### Calculated mean nearest-neighbour distance and formation energy of crystals that contain silicon

Using VASP and r2SCAN, we calculated the mean nearest-neighbour distance and formation energy of 12 crystals that contain silicon, and the table that follows lists them for each crystal.

```
crystal     structure  mean nearest-neighbour distance (Å)  formation energy (eV/atom)
ZrHfSi2O8        C222                                 1.83                       -3.17
Zr3SiO8          Pmmm                                 2.05                       -3.15
Zr2Mo2SiC3     P6_3mc                                 2.26                       -0.55
CoSi2        fluorite                                 2.30                       -0.42
Si3Ge2Sn         Imm2                                 2.43                        0.08
NbPtSi           Pnma                                 2.49                       -0.86
TiVMoSi6           P2                                 2.50                       -0.47
Si9Sn7           P3m1                                 2.53                        0.25
TiVSi2Ge2        F222                                 2.54                       -0.33
Mo4SiGe7           Pm                                 2.58                       -0.18
TiW2MoSi5          Cm                                 2.60                       -0.28
ZrNbSiGe         Pmm2                                 2.66                       -0.41
```

The formation energy ranges from -3.17 eV/atom for ZrHfSi2O8 up to 0.25 eV/atom for Si9Sn7. On the whole, the formation energy rises along with the mean nearest-neighbour distance: where the mean nearest-neighbour distance is larger, the formation energy is usually higher too.

Contrary to this tendency, ZrNbSiGe has a larger mean nearest-neighbour distance than Si3Ge2Sn (2.66 Å against 2.43 Å), while its formation energy is lower (-0.41 eV/atom against 0.08 eV/atom). A further exception is TiW2MoSi5. Its mean nearest-neighbour distance of 2.60 Å is larger than that of Si9Sn7, which has 2.53 Å, but its formation energy is lower, at -0.28 eV/atom compared with 0.25 eV/atom.